## Computed gap between filled and empty levels, outward shift of the neighbours and defect formation energy of selected point defects in crystals that contain silicon

We report calculated gap between filled and empty levels, outward shift of the neighbours and defect formation energy for 10 point defects in crystals that contain silicon. Calculations used PBEsol in GPAW.

\begin{tabular}{lrrrrr}
\hline
crystal & crystal structure & defect & gap between filled and empty levels (eV) & mean outward shift of neighbours (Å) & defect formation energy (eV) \\
\hline
Si2Ge3SnN8 & C2 & Ge-on-Si antisite, cell of 28 atoms & 1.796 & 0.096 & 2.4 \\
SiGeO4 & P-42\_1m & Ge-on-Si antisite, cell of 24 atoms & 2.758 & 0.066 & 3.0 \\
Si2Ge3Sn & I-4m2 & Ge-on-Si antisite, cell of 30 atoms & 0.147 & 0.045 & -0.1 \\
SiGe11 & P3m1 & Si-on-Ge antisite (site 7 of 11), cell of 36 atoms & 0.085 & -0.040 & -0.1 \\
SiGe3 & P3m1 & Si-on-Ge antisite (site 3 of 9), cell of 36 atoms & 0.051 & -0.041 & -0.1 \\
Si5Ge3 & P3m1 & Si vacancy (site 3 of 5), cell of 31 atoms & 0.000 & -0.124 & 2.4 \\
Si7Ge & R3m & Si vacancy (site 2 of 7), cell of 31 atoms & 0.000 & -0.138 & 3.1 \\
SiGe & Pmma & Ge vacancy, cell of 31 atoms & 0.000 & -0.355 & 3.0 \\
SiGe5 & Imm2 & Ge vacancy (next to 3 Ge and 1 Si), cell of 29 atoms & 0.000 & -0.394 & 2.7 \\
Si5Sn3 & Amm2 & Sn vacancy (next to 3 Si and 1 Sn), cell of 31 atoms & 0.000 & -0.611 & 2.1 \\
\hline
\end{tabular}

A larger gap between filled and empty levels is mostly accompanied by a larger outward shift of the neighbours. The Ge-on-Si antisite in SiGeO4 deviates from this trend: its gap between filled and empty levels (2.758 eV) exceeds that of the Ge-on-Si antisite in Si2Ge3SnN8 (1.796 eV), yet its outward shift of the neighbours (0.066 Å) is smaller than that of the Ge-on-Si antisite in Si2Ge3SnN8 (0.096 Å).